The following table contains calculated maximum shift of a host atom and outward shift of the neighbours for 12 point defects in crystals that contain silicon. The calculations used MACE-MPA-0 as implemented in MACE.

```
crystal    crystal structure                                             defect  max. shift of a host atom (Å)  mean outward shift of neighbours (Å)
SiGe6Sn                 P3m1                       Sn vacancy, cell of 31 atoms                           0.51                                 -0.44
Si3Ge7                   R3m         Ge vacancy (site 2 of 7), cell of 29 atoms                           0.39                                 -0.33
SiGe                    P3m1         Si vacancy (site 3 of 4), cell of 31 atoms                           0.33                                 -0.22
SiSn                wurtzite                Si-on-Sn antisite, cell of 36 atoms                           0.18                                 -0.17
WMoSi4                P2_1/m                        W vacancy, cell of 23 atoms                           0.06                                 -0.04
CoSi                   P2_13                Si-on-Co antisite, cell of 32 atoms                           0.16                                  0.03
Si3Ge3N8                  Cc  Ge-on-Si antisite (site 1 of 3), cell of 28 atoms                           0.11                                  0.08
ZrSi3O8                 Cmmm         O vacancy (next to 3 Si), cell of 23 atoms                           0.28                                  0.22
InCuSiSe4                I-4                In-on-Cu antisite, cell of 35 atoms                           0.24                                  0.23
Si5PbC6                 P3m1   Si-on-C antisite (site 2 of 6), cell of 36 atoms                           0.37                                  0.31
SiGe4C                  P3m1                 Si-on-C antisite, cell of 24 atoms                           0.36                                  0.36
Mg2SiO4               spinel                       Si vacancy, cell of 27 atoms                           0.75                                  0.70
```

For these crystals, the outward shift of the neighbours and the maximum shift of a host atom appear unrelated. The maximum shift of a host atom is largest for the Si vacancy in Mg2SiO4, at 0.75 Å, and smallest for the W vacancy in WMoSi4, at 0.06 Å.